Longitudinal speed of sound, mean nearest-neighbour distance and transverse speed of sound for crystals with the bcc structure

Listed are 6 crystals with the bcc structure with their longitudinal speed of sound, mean nearest-neighbour distance and transverse speed of sound, all computed at the PBE level in the unnamed code.

| crystal | longitudinal speed of sound (km/s) | mean nearest-neighbour distance (Å) | transverse speed of sound (km/s) |
|---|---|---|---|
| Cr | 7.6 | 2.466 | 4.133 |
| Mo | 6.4 | 2.738 | 3.411 |
| Fe | 6.2 | 2.453 | 3.278 |
| W | 5.1 | 2.758 | 2.801 |
| Ta | 4.2 | 2.874 | 2.035 |
| Ba | 2.1 | 4.346 | 1.266 |

Ranking the crystals by longitudinal speed of sound gives the same ranking as by transverse speed of sound, with no exception. Of these crystals, Cr has the highest longitudinal speed of sound, at 7.6 km/s, and Ba the lowest longitudinal speed of sound, at 2.1 km/s.